# Table of band gaps for crystals that contain chlorine

This section reports the band gaps of 9 crystals that contain chlorine. The values were calculated with CP2K, using rev-vdW-DF2. Mean atomic masses were derived from the formulas and are not outputs of the calculations.

| crystal | structure | band gap (eV) | mean atomic mass (u) |
|---|---|---|---|
| TaSbCl | P3m1 | 0.00 | 112.72 |
| ZrHfBr3Cl3 | P31m | 0.00 | 76.97 |
| Cs2CuBiCl6 | Fm-3m | 0.73 | 75.10 |
| Sr2Sn2As3Cl3 | Cm | 0.00 | 74.38 |
| Ru2BrCl5 | Amm2 | 0.00 | 57.41 |
| ZrHfCl8 | P-1 | 3.46 | 55.33 |
| Ga2PCl | P-6m2 | 0.65 | 51.47 |
| ZnCl2 | R-3m | 3.98 | 45.43 |
| Li4NCl | R-3m | 1.82 | 12.87 |

The mean atomic masses roughly run against the band gaps, with the lower mean atomic masses found mostly among the crystals of larger band gap. A counterexample is Cs2CuBiCl6, whose band gap (0.73 eV) is larger than that of Ru2BrCl5 (0.00 eV) but whose mean atomic mass (75.10 u) is higher than the value for Ru2BrCl5 (57.41 u).